# Calculated distance to the site's neighbours, substitution energy and change in volume per atom of aluminium-doped crystals that contain germanium

For each of 16 aluminium-doped crystals that contain germanium the table gives distance to the site's neighbours, substitution energy and change in volume per atom from PET-MAD-S 1.6 calculations run in UPET 0.3.1.

```
crystal,crystal structure,defect,mean distance to neighbours (Å),substitution energy (eV),change in volume (%)
GeO2,P4_2/mnm,"Al-doped, cell of 24 atoms",1.89,-2.0,0.10
Ge3C,R3m,"Al-doped, cell of 28 atoms",2.15,-1.5,-0.48
Si4GeSn2C5,Pm,"Al-doped, cell of 24 atoms",2.13,-1.4,-2.94
Si4GeC3,Pmm2,"Al-doped, cell of 32 atoms",2.00,-0.9,0.25
Si3Ge4Sn,Amm2,"Al-doped, −2% biaxial strain in the (001) plane, cell of 32 atoms",2.42,-0.4,-0.75
SiGe4Sn3,Cm,"Al-doped, cell of 32 atoms",2.53,-0.1,-1.56
SiGe5,I-4m2,"Al-doped, cell of 30 atoms",2.46,-0.1,0.69
Ge,P6_3/mmc,"Al-doped, cell of 32 atoms",2.44,-0.1,0.09
CaBe2Ge2,P4/nmm,"Al-doped, cell of 30 atoms",2.43,0.0,-0.26
Si5Ge9,R3m,"Al-doped, cell of 42 atoms",2.44,0.1,0.22
SiGe2,C2/m,"Al-doped, +0.5% biaxial strain in the (001) plane, cell of 36 atoms",2.44,0.1,0.21
SiGe,Iba2,"Al-doped, cell of 32 atoms",2.47,0.2,0.20
Nb3Ge,Pm-3n,"Al-doped, cell of 32 atoms",2.89,0.3,0.25
Si5Ge3,R3m,"Al-doped, cell of 32 atoms",2.41,0.5,0.64
Si7Ge3,Cm,"Al-doped, cell of 30 atoms",2.44,0.5,1.11
Si7Ge5,Cm,"Al-doped, cell of 24 atoms",2.42,0.5,0.94
```

If the table is split, the 3 crystals that contain carbon come to a mean substitution energy of -1.3 eV, the rest to 0.0 eV. Sorting by change in volume per atom roughly sorts by substitution energy as well, with higher substitution energies mostly among crystals of larger change in volume per atom. An exception: Al-doped GeO2 has a larger change in volume per atom than Al-doped SiGe4Sn3 (0.10 % against -1.56 %), yet its substitution energy is lower (-2.0 eV against -0.1 eV).

All defects are neutral. Defect energies refer to exchange of atoms with the pure elements.